The density and Young's modulus of crystals that contain magnesium

Calculations with PET-MAD-S 1.6 in UPET 0.3.1 yield the density and Young's modulus for 17 crystals that contain magnesium. These values make up the table. The mean atomic mass is not a result of the calculations. It follows directly from the formula.

| crystal | structure | mean atomic mass (u) | density (g/cm³) | Young's modulus (GPa) |
|---|---|---|---|---|
| MgAl | R-3m | 26 | 2.3 | 77.4 |
| MgO | Pm-3n | 20 | 2.3 | 91.4 |
| MgSc | CsCl type | 35 | 2.5 | 79.7 |
| Na4MgTe2BrCl | I4mm | 54 | 3.4 | 38.9 |
| BaMgCl2F2 | Cm | 45 | 3.5 | 38.0 |
| Li4Mg8GaAg3 | Pm-3m | 38 | 3.5 | 77.1 |
| Na4MgTe2Br2 | I4/mmm | 59 | 3.6 | 41.5 |
| MgAl2InSi2 | Pmn2_1 | 42 | 3.7 | 51.9 |
| Mg4ZnCd3Se3S5 | Cm | 56 | 3.8 | 50.7 |
| Mg4V2O9 | P-3c1 | 23 | 3.8 | 199.3 |
| RbMgF3 | cubic perovskite | 33 | 4.2 | 121.9 |
| MgTe | P6_422 | 76 | 4.2 | 43.0 |
| MgZnO2 | P-4m2 | 30 | 4.3 | 121.0 |
| MgCdTeSe | P3m1 | 86 | 4.6 | 35.7 |
| MgIn2SnAs4 | P1 | 84 | 5.0 | 60.0 |
| MgZnO2 | R-3m | 30 | 5.3 | 231.2 |
| Y2MgAg2Sn | P3m1 | 89 | 6.2 | 71.8 |

At 231.2 GPa, the Young's modulus of MgZnO2 (R-3m) is the highest in the table. At the other end stands MgCdTeSe, with 35.7 GPa. On the whole, the crystals with the higher mean atomic mass are those with the lower Young's modulus. Compare Y2MgAg2Sn with BaMgCl2F2. The mean atomic mass is 89 u for Y2MgAg2Sn and 45 u for BaMgCl2F2. The Young's modulus, however, is 71.8 GPa for Y2MgAg2Sn and 38.0 GPa for BaMgCl2F2, so it is higher for Y2MgAg2Sn. The tendency also fails for MgIn2SnAs4 and Na4MgTe2BrCl. The mean atomic mass is higher for MgIn2SnAs4 (84 u) than for Na4MgTe2BrCl (54 u). The Young's modulus, by contrast, is higher for MgIn2SnAs4 (60.0 GPa) than for Na4MgTe2BrCl (38.9 GPa).